Below are the mean nearest-neighbour distance, minimum direct gap, surface energy and ionisation energy of 12 films with (100) faces that contain oxygen. All values come from r2SCAN calculations run in the unnamed code.

```
crystal,crystal structure,film,mean nearest-neighbour distance (Å),minimum direct gap (eV),surface energy (J/m²),ionisation energy (eV)
HfO2(100),Pca2_1,13.2 Å,2.007,4.67,1.58,7.387
Sr2ZrSnO6(100),P4/mbm,8.7 Å,2.109,2.92,1.31,6.211
Sr2ZrTiO6(100),I4/m,5.7 Å,2.011,4.05,1.08,5.650
Li2ScInO4(100),I-4m2,6.4 Å,2.090,3.50,0.96,5.419
ZrHf3O8(100),Cmmm,6.8 Å,1.988,4.56,0.96,7.737
LiInO2(100),I4_1/amd,4.3 Å,2.134,2.55,0.89,5.654
ThGeO4(100),I4_1/amd,10.9 Å,1.849,4.39,0.86,7.290
TaVO5(100),Pmn2_1,9.4 Å,1.753,2.07,0.73,6.846
ZrGeO4(100),C2/m,11.2 Å,1.853,4.44,0.67,7.044
Al2In2S5O(100),C2,4.5 Å,2.256,1.40,0.55,6.013
ZrTiO4(100),Pmn2_1,5.8 Å,1.842,4.59,0.40,7.817
KAg2AsO4(100),I-42m,14.7 Å,1.974,0.92,0.39,5.448
```

For minimum direct gap, the range runs from 0.92 eV for KAg2AsO4(100) up to 4.67 eV for HfO2(100). As a rule, a larger minimum direct gap goes along with a higher ionisation energy in this table. For Sr2ZrTiO6(100) and TaVO5(100), things go the other way: Sr2ZrTiO6(100) leads in minimum direct gap with 4.05 eV against 2.07 eV, but its ionisation energy is lower, at 5.650 eV compared with 6.846 eV. In the comparison of Li2ScInO4(100) with Al2In2S5O(100), we found a further exception. Here Li2ScInO4(100) has the larger minimum direct gap (3.50 eV versus 1.40 eV for Al2In2S5O(100)), and still its ionisation energy is lower (5.419 eV versus 6.013 eV).